## A table of minimum direct gap, effective electron mass and effective hole mass for crystals that contain sulfur

We calculated the minimum direct gap, effective electron mass and effective hole mass of 10 crystals that contain sulfur using WC as implemented in SIESTA 5.4.2. The table below collects the values. The structures used here had first been relaxed with PBEsol. Unlike the other columns, the mean atomic mass required no calculation beyond the formula.

```
crystal	structure	minimum direct gap (eV)	electron mass (mₑ)	hole mass (mₑ)	mean atomic mass (u)
YAlS3	Imma	1.095	0.8	0.6	42.4
AlCuTeS	I2_12_12_1	0.832	0.2	0.3	62.5
AlAgTeS	I2_12_12_1	1.157	0.2	0.5	73.6
LiNbS3	R-3	1.032	0.8	0.8	39.2
NaLiS2	P3m1	1.121	0.5	1.4	23.5
Sn2Se3S	C2	1.163	0.2	0.4	84.4
Si2CSO	Cc	2.666	0.6	1.3	23.2
ZrHgS3	R-3c	1.049	0.3	0.5	77.6
ZnBe3Se2S2	R3m	2.990	0.4	0.4	39.3
Si2Se3S	C2	2.524	0.5	0.9	54.2
```

At one end of the range was NaLiS2, with an effective hole mass of 1.4 mₑ. At the other was AlCuTeS, with 0.3 mₑ. The effective hole mass and the effective electron mass tended to go up together in this table. A counterexample came from NaLiS2 and YAlS3: with 1.4 mₑ the effective hole mass of NaLiS2 was larger than the 0.6 mₑ of YAlS3, but its effective electron mass of 0.5 mₑ was smaller than 0.8 mₑ. The mean effective hole mass was 0.5 mₑ for the 3 crystals that contain aluminium and 0.8 mₑ for the remainder.